### Calculated elastic constant C12, elastic constant C11 and mean nearest-neighbour distance for crystals that contain cadmium

Calculated elastic constant C12, elastic constant C11 and mean nearest-neighbour distance for 13 crystals that contain cadmium (LDA, the unnamed code).

\begin{tabular}{lrrr}
\hline
crystal & C12 (GPa) & C11 (GPa) & mean nearest-neighbour distance (Å) \\
\hline
MgSc4Al2Cd (R-3m) & 46 & 166.31 & 2.91 \\
CdAg (P4/mmm) & 87 & 137.58 & 2.85 \\
Al3Cd (P-6m2) & 64 & 109.10 & 2.82 \\
CdTe (zinc blende) & 40 & 58.46 & 2.78 \\
Zn5CdTe6 (P3m1) & 40 & 85.01 & 2.61 \\
Cd6TeSe3S2 (P3m1) & 50 & 79.00 & 2.56 \\
Mg5CdSe6 (P3m1) & 45 & 73.96 & 2.55 \\
Mg4ZnCdSe6 (P3m1) & 45 & 77.40 & 2.51 \\
MgZn4CdSe6 (P3m1) & 49 & 95.83 & 2.45 \\
Zn5CdSe6 (P3m1) & 52 & 104.23 & 2.43 \\
Zn5CdS6 (P3m1) & 62 & 124.29 & 2.31 \\
Sc2CdSnO6 (P-6m2) & 200 & 233.78 & 2.03 \\
Zn5CdO6 (P3m1) & 124 & 196.84 & 1.95 \\
\hline
\end{tabular}

Where the elastic constant C11 is higher, the elastic constant C12 tends to be higher as well. MgSc4Al2Cd goes against this: its elastic constant C11 is higher than that of Al3Cd (166.31 GPa against 109.10 GPa), yet its elastic constant C12 of 46 GPa is lower than the 64 GPa of Al3Cd. Zn5CdTe6 and Mg5CdSe6 likewise break the pattern. Although the elastic constant C11 of Zn5CdTe6 is higher (85.01 GPa against 73.96 GPa), its elastic constant C12 is lower (40 GPa against 45 GPa).